### Density and formation energy of crystals that contain titanium

The table below lists the density and formation energy of 13 crystals that contain titanium, as calculated with r2SCAN in VASP. The mean atomic mass is determined by the formula alone and does not come from the calculations.

| crystal | structure | density (g/cm³) | mean atomic mass (u) | formation energy (eV/atom) |
|---|---|---|---|---|
| TiSnCl6 | Fm-3m | 2.3 | 47.41 | -1.434 |
| CaTiO3 | Cmcm | 4.0 | 27.19 | -3.477 |
| HfTiS4 | Cmmm | 4.7 | 59.10 | -1.538 |
| Mg4HfTiO8 | P222_1 | 4.8 | 32.25 | -3.293 |
| Ti6GaSb | P-6m2 | 5.9 | 59.84 | -0.368 |
| Ti3SnC2 | P6_3/mmc | 6.0 | 47.72 | -0.934 |
| TiNb | Pmmn | 6.5 | 70.39 | 0.084 |
| ZrHfTiSe6 | P3m1 | 6.8 | 87.93 | -1.070 |
| BaTiPb2O6 | P4mm | 7.8 | 69.56 | -2.238 |
| TiTaSi2 | Pmc2_1 | 7.9 | 71.25 | -0.632 |
| HfTi2MoC4 | P2/m | 8.1 | 52.28 | -0.816 |
| TiIrSi2 | Pmc2_1 | 8.7 | 74.06 | -0.554 |
| TiRuWC | P-6m2 | 11.3 | 86.20 | -0.398 |

As a rule, the crystals with the higher density are also those with the higher mean atomic mass. This does not hold for HfTi2MoC4 and TiNb. The density of HfTi2MoC4 is higher (8.1 g/cm³ against 6.5 g/cm³), but its mean atomic mass is lower (52.28 u against 70.39 u). Because density is the mean atomic mass divided by the volume per atom, the smaller density of TiNb relative to HfTi2MoC4 is explained by the room its atoms take up. Its volume per atom is 17.9 Å³, compared with 10.7 Å³ for HfTi2MoC4, which more than offsets its heavier atoms.